Using VASP at the r2SCAN level, we have calculated the band gap and ionisation energy of 7 films that contain silicon. The results are collected in the table below.

| crystal | crystal structure | film | band gap (eV) | ionisation energy (eV) |
|---|---|---|---|---|
| Si3Ge(100) | Pmn2_1 | 5.9 Å, H-capped | 2.449 | 5.30 |
| SnSiO4(010) | Cmmm | 16.1 Å | 2.162 | 7.42 |
| SiO2(110) | C222_1 | 4.4 Å | 6.404 | 8.77 |
| SiGe2(100) | Imma | 5.9 Å, H-capped | 1.744 | 4.78 |
| TiSiC2(11-20) | P3m1 | 6.5 Å | 1.000 | 4.28 |
| Si2GeSn(11-20) | R3m | 10.3 Å, H-capped | 1.257 | 4.63 |
| HfSiO4(100) | P-42_1m | 6.7 Å | 4.039 | 8.16 |

In broad terms, the band gap tends to be larger where the ionisation energy is higher. SnSiO4(010) and Si3Ge(100) run counter to this tendency. The ionisation energy of SnSiO4(010) (7.42 eV) exceeds that of Si3Ge(100) (5.30 eV), whereas the band gap of SnSiO4(010) (2.162 eV) is smaller than that of Si3Ge(100) (2.449 eV). A mean ionisation energy of 8.12 eV is obtained for the 3 crystals that contain oxygen, as opposed to 4.75 eV for the rest of the set. The highest ionisation energy in the table belongs to SiO2(110) (8.77 eV), and the lowest to TiSiC2(11-20) (4.28 eV).